Listed below are the effective electron mass and band gap of 10 crystals that contain oxygen. All values were obtained from calculations with revPBE in SIESTA. All calculations were performed on structures previously relaxed with LDA.

| crystal | structure | electron mass (mₑ) | band gap (eV) |
|---|---|---|---|
| AlInO3 | R32 | 0.28 | 2.82 |
| AlGaO3 | R32 | 0.33 | 4.46 |
| LuAlO3 | R32 | 0.43 | 4.39 |
| Mg2Sc2AlGaO8 | Pm | 0.47 | 4.01 |
| Ga3InCu4O8 | C2/m | 0.47 | 0.95 |
| Ba3ZrHf2O9 | P4/mmm | 0.50 | 3.38 |
| Zr2GeO6 | Immm | 0.53 | 0.92 |
| Zr2HfO6 | Immm | 0.82 | 3.51 |
| ScAlO3 | R32 | 1.85 | 4.51 |
| Sr3MgPtO6 | R-3c | 2.92 | 2.85 |

The values of the band gap and of the effective electron mass show no evident relation to each other in this table. AlInO3 and Sr3MgPtO6 have nearly the same band gap (2.82 eV and 2.85 eV), but clearly different values of the effective electron mass (0.28 mₑ and 2.92 mₑ).

The band gaps given here were calculated with revPBE and are therefore usually smaller than measured ones.